The values below are calculated with r2SCAN in the unnamed plane-wave code and cover the Fermi velocity and volume per atom of 8 crystals that contain molybdenum.

| crystal | mean Fermi velocity (×10⁵ m/s) | volume per atom (Å³) |
|---|---|---|
| W2Mo (CdI2 type) | 8.3 | 15.82 |
| Al2RhMo (P4/mmm) | 6.1 | 14.15 |
| PtIrWMo (Pmm2) | 5.6 | 14.97 |
| TaMoCS (P3m1) | 5.4 | 12.89 |
| NbMoN2 (Imm2) | 4.9 | 10.45 |
| TaMoN2 (P-6m2) | 4.7 | 10.45 |
| ZrMo (CsCl type) | 4.6 | 18.52 |
| AgMo (CsCl type) | 4.2 | 16.37 |

We find no clear connection between the volume per atom and the Fermi velocity of these crystals.